**Calculated formation energy, density and maximum zone-centre phonon frequency without LO shift of crystals of four elements**

For 6 crystals of four elements, we calculated the formation energy, density and maximum zone-centre phonon frequency without LO shift with MACE-MPA-0, using MACE 0.3.16, and the results are collected in the table below.

| crystal | formation energy (eV/atom) | density (g/cm³) | max. phonon at Γ, no LO shift (cm⁻¹) |
|---|---|---|---|
| Ag4BN2Cl (P4/mmm) | 0.11 | 6.385 | 1508 |
| Hf2TiWC4 (C2/m) | -0.76 | 11.709 | 703 |
| CaZrGa2O6 (R32) | -2.53 | 5.482 | 698 |
| Ba3Ti2PbO9 (Cmmm) | -2.73 | 6.713 | 687 |
| In5Sb2As2P (Cm) | -0.18 | 5.283 | 293 |
| SrZrTeO2 (P4/mmm) | -2.24 | 5.228 | 285 |

Among these crystals, Hf2TiWC4 has the highest density at 11.709 g/cm³, while SrZrTeO2 has the lowest at 5.228 g/cm³. In general, the density is higher where the maximum zone-centre phonon frequency without LO shift is higher, although the trend is not strict. The trend does not hold for Ag4BN2Cl and Hf2TiWC4. Although the maximum zone-centre phonon frequency without LO shift of Ag4BN2Cl, 1508 cm⁻¹, is higher than that of Hf2TiWC4, 703 cm⁻¹, its density is lower, at 6.385 g/cm³ against 11.709 g/cm³. Hf2TiWC4 and CaZrGa2O6 have nearly the same maximum zone-centre phonon frequency without LO shift (703 cm⁻¹ and 698 cm⁻¹), but their density differs clearly, at 11.709 g/cm³ and 5.482 g/cm³.